This section reports maximum atomic spin moments of 8 crystals of space group P3m1 that contain oxygen, computed with r2SCAN in VASP. Geometry relaxation had been carried out with PBE and was not repeated here. Mean atomic masses in the table are derived from the formulae, not from the calculations.

| crystal | max. spin moment of an atom (μB) | mean atomic mass (u) |
|---|---|---|
| GdLuO3 | 6.75 | 76 |
| MnZnTeO | 4.53 | 66 |
| BaSrMnSnO6 | 2.89 | 49 |
| LaNdO3 | 2.66 | 66 |
| MgCoO2 | 2.63 | 29 |
| BeNiO2 | 1.55 | 25 |
| MgZn4CuO6 | 0.62 | 37 |
| CdCu2O3 | 0.62 | 48 |

Crystals with a higher mean atomic mass tend to have a larger maximum atomic spin moment as well, though not in every case. CdCu2O3 and MgCoO2 do not follow this tendency. CdCu2O3 has the higher mean atomic mass (48 u against 29 u), but its maximum atomic spin moment (0.62 μB) is smaller than that of MgCoO2 (2.63 μB).